**Calculated band gap on the k-point mesh and net spin moment per atom outside the frozen 4f shells of crystals that contain oxygen**

Below are 9 crystals that contain oxygen. Their band gap on the k-point mesh and net spin moment per atom outside the frozen 4f shells were calculated with r2SCAN. The program was VASP 6.6.1. These calculations start from structures relaxed with PBE+U. Zero stands for any gap under 0.1 eV. The column with the mean atomic mass needs no calculation. The formula determines it.

```
crystal,structure,mean atomic mass (u),gap on the k-point mesh (eV),"net moment per atom, without frozen 4f (μB)"
SmFeB3O7,Cmme,29.2,0.96,0.000
TmCrSi2O7,Cmme,35.4,1.34,0.000
BaErMn4O7,P1,48.9,0.00,0.073
Dy2V2O7,Fd-3m,49.0,0.00,0.181
PrNiO3,Pnma,49.5,0.00,0.200
Ho2Mn2O7,Fd-3m,50.2,1.56,0.545
TbMnO3,Pnma,52.4,0.15,0.800
HoNiO3,Pnma,54.3,0.00,0.200
ErNiO3,Pnma,54.8,0.00,0.200
```

Crystals with a higher mean atomic mass mostly have a larger net spin moment per atom outside the frozen 4f shells as well. An exception is HoNiO3. Its mean atomic mass of 54.3 u is higher than the 50.2 u of Ho2Mn2O7. Its net spin moment per atom outside the frozen 4f shells of 0.200 μB is smaller than the 0.545 μB of Ho2Mn2O7. PrNiO3 (49.5 u) and Ho2Mn2O7 (50.2 u) are close in mean atomic mass. In net spin moment per atom outside the frozen 4f shells they are far apart, at 0.200 μB and 0.545 μB.